# Calculated surface energy and mean nearest-neighbour distance of films that contain indium

The table lists the surface energy and mean nearest-neighbour distance of 10 films that contain indium. All values were calculated with MACE-MPA-0+D3(BJ) in MACE.

| crystal | crystal structure | film | surface energy (J/m²) | mean nearest-neighbour distance (Å) |
|---|---|---|---|---|
| Ga2InN3(010) | Cm | 5.0 Å | 1.8 | 1.92 |
| ScInN2(11-20) | P3m1 | 5.3 Å | 1.7 | 2.05 |
| InCuO2(10-10) | R-3m | 5.7 Å | 1.4 | 1.89 |
| In2Si2O7(110) | C2/m | 15.6 Å | 1.0 | 1.73 |
| Al2InAsP2(100) | Imm2 | 8.0 Å | 0.9 | 2.38 |
| GaIn2P3(11-20) | P3m1 | 6.1 Å | 0.8 | 2.43 |
| InSb(110) | zinc blende | 7.0 Å | 0.6 | 2.81 |
| Al2Ga2InSb5(11-20) | R3m | 4.5 Å | 0.6 | 2.66 |
| GaInSb2(100) | Pmn2_1 | 6.6 Å | 0.5 | 2.69 |
| GaIn2Sb2As(010) | Cm | 4.5 Å | 0.5 | 2.58 |

Crystals with a larger mean nearest-neighbour distance mostly have a lower surface energy. There are exceptions. The tendency fails for Ga2InN3(010) and In2Si2O7(110). Of the two, Ga2InN3(010) has the larger mean nearest-neighbour distance, with 1.92 Å against 1.73 Å. But the surface energy of Ga2InN3(010) is higher: 1.8 J/m² against 1.0 J/m². The mean nearest-neighbour distance is largest for InSb(110), with 2.81 Å. It is smallest for In2Si2O7(110), with 1.73 Å.